**Maximum zone-centre phonon frequency without LO shift, minimum direct gap and refractive index for a set of crystals that contain strontium**

The table below lists the maximum zone-centre phonon frequency without LO shift, minimum direct gap and refractive index of 13 crystals that contain strontium. All values were calculated with PBEsol in VASP.

\begin{tabular}{lrrr}
\hline
crystal & max. phonon at Γ, no LO shift (cm⁻¹) & minimum direct gap (eV) & long-wavelength refractive index \\
\hline
SrTi2SnO6 (Fm-3m) & 823.41 & 1.521 & 2.818 \\
K2SrC2O6 (R-3m) & 1414.67 & 3.928 & 1.597 \\
SrMg2AsP (P3m1) & 293.76 & 1.846 & 2.906 \\
SrMgF4 (P4/nmm) & 457.54 & 5.840 & 1.505 \\
Sr2PCl (R-3m) & 243.28 & 1.448 & 2.364 \\
Sr2ScTaO6 (R-3) & 827.78 & 3.554 & 2.179 \\
Sr2ZrTiO6 (I4/m) & 806.90 & 2.696 & 2.321 \\
Sr2BrN (R-3m) & 373.07 & 1.835 & 2.268 \\
Sr3HfTi2O9 (P-3m1) & 855.74 & 2.440 & 2.361 \\
Sr2ZnWO6 (I4/m) & 829.11 & 3.198 & 2.199 \\
KSrGeO3F (P-6m2) & 832.82 & 2.734 & 1.628 \\
BaSrHf2O6 (Fm-3m) & 841.26 & 3.590 & 2.140 \\
SrHfO3 (P4/mbm) & 795.87 & 3.806 & 2.109 \\
\hline
\end{tabular}

SrMg2AsP has the highest refractive index in the table (2.906), and SrMgF4 the lowest (1.505). The minimum direct gap and the refractive index tend to move in opposite directions here: a larger minimum direct gap usually comes with a lower refractive index.

The trend does not hold for SrMg2AsP and Sr2PCl. The minimum direct gap is 1.846 eV for SrMg2AsP and 1.448 eV for Sr2PCl, while the refractive index is 2.906 and 2.364 respectively, so the refractive index of SrMg2AsP is higher. Sr2ZrTiO6 and KSrGeO3F have nearly the same minimum direct gap (2.696 eV and 2.734 eV) but clearly different refractive indices: 2.321 and 1.628.